Volume per atom and density of states near the Fermi level of crystals that contain zirconium

The table lists volume per atom and density of states near the Fermi level for 15 crystals that contain zirconium, calculated with LDA in SIESTA. The mean atomic mass depends only on the formula of a crystal and is therefore not part of the calculated results. It is worth remembering that LDA usually underestimates volumes slightly, and the densities therefore come out slightly high.

```
crystal,structure,volume per atom (Å³),mean atomic mass (u),DOS within 0.2 eV of the Fermi level (states/eV per atom)
ZrNbO4,P4/mmm,10.3,41.35,0.7
Zr2VN3,P-6m2,10.7,45.90,0.6
Zr3Al3PdRh2,P-62m,16.7,74.10,0.5
ZrSi,Cmmm,17.2,59.65,0.5
ZrVC2,R-3m,10.5,41.55,0.4
Zr2HfMoN4,Pmm2,11.0,64.11,0.4
Zr2InN,P6_3/mmc,16.8,77.82,0.4
Zr2SN,R-3m,14.5,57.13,0.4
Zr3TiN4,R-3m,11.0,47.20,0.3
Zr2NbGe6,C222,16.8,79.01,0.3
Zr3HfCN3,Pm-3m,11.8,63.27,0.3
Zr2CN,C2/m,12.1,52.12,0.3
ZrC,rock salt,12.5,51.62,0.2
ZrCu2P2,P-3m1,14.8,56.05,0.1
ZrZnIr2,Heusler,15.0,135.26,0.1
```

In volume per atom, the table spans from ZrNbO4, at 10.3 Å³, up to ZrSi, at 17.2 Å³. As a rule, though not without exceptions, the volume per atom is larger for crystals whose mean atomic mass is higher. A departure from this pattern is seen for Zr2HfMoN4 and ZrCu2P2. Their mean atomic masses are 64.11 u and 56.05 u, so Zr2HfMoN4 has the higher mean atomic mass, but the volumes per atom are 11.0 Å³ and 14.8 Å³, so the volume per atom of Zr2HfMoN4 is smaller. The comparison of ZrZnIr2 with ZrSi also runs against the tendency. The mean atomic mass of ZrZnIr2 is higher (135.26 u versus 59.65 u), but its volume per atom is smaller (15.0 Å³ versus 17.2 Å³). Among the 4 crystals that contain carbon, the volume per atom averages 11.7 Å³. For the remaining crystals, the average is 14.1 Å³.